### Table of crystals of space group Imma with densities

Below are 10 crystals of space group Imma. The columns give their densities. These values come from r2SCAN calculations in VASP. The mean atomic mass is a property of the formula. The calculations do not produce it.

| crystal | density (g/cm³) | mean atomic mass (u) |
|---|---|---|
| LaAu2 | 12.21 | 178 |
| SrPdPt | 10.71 | 130 |
| Cd3SnTe4 | 6.92 | 121 |
| AlCuPt | 11.80 | 95 |
| ZrHfSi2S2 | 6.41 | 65 |
| SiGe2 | 4.40 | 58 |
| BaLiCuO2 | 4.93 | 48 |
| BaTi2SnO7 | 5.61 | 42 |
| Ca3GeO | 3.30 | 42 |
| Be4SO3 | 2.68 | 15 |

The mean atomic mass mostly grows with the density. A few crystals may break this pattern. BaTi2SnO7 and SiGe2 go against this tendency. BaTi2SnO7 has the higher density, 5.61 g/cm³ against 4.40 g/cm³. Yet its mean atomic mass is lower, 42 u against 58 u. The volume per atom of SiGe2 is 21.82 Å³. For BaTi2SnO7 it is 12.48 Å³. Density equals mean atomic mass divided by volume per atom. The larger volume outweighs the heavier atoms of SiGe2. This is why SiGe2 is less dense than BaTi2SnO7. The highest density belongs to LaAu2, with 12.21 g/cm³. The lowest belongs to Be4SO3, with 2.68 g/cm³.